# Table of mean nearest-neighbour distance and Fermi velocity for crystals that contain tin

This table holds 7 crystals that contain tin. For each one it gives the mean nearest-neighbour distance and Fermi velocity, as calculated with r2SCAN in VASP 6.6.1.

| crystal | mean nearest-neighbour distance (Å) | mean Fermi velocity (×10⁵ m/s) |
|---|---|---|
| TaSn (zinc blende) | 2.724 | 3.263 |
| YPtSn (half-Heusler) | 2.867 | 3.390 |
| CoCuAgSn (Pmmm) | 2.645 | 3.830 |
| SnAs (zinc blende) | 2.762 | 4.727 |
| Ni2CuSn (Heusler) | 2.562 | 6.504 |
| InPtSn (half-Heusler) | 2.784 | 10.992 |
| CuSn (R-3m) | 2.748 | 12.560 |

We see no clear link between the mean nearest-neighbour distance and the Fermi velocity in these data. The mean nearest-neighbour distance ranges from 2.562 Å for Ni2CuSn to 2.867 Å for YPtSn.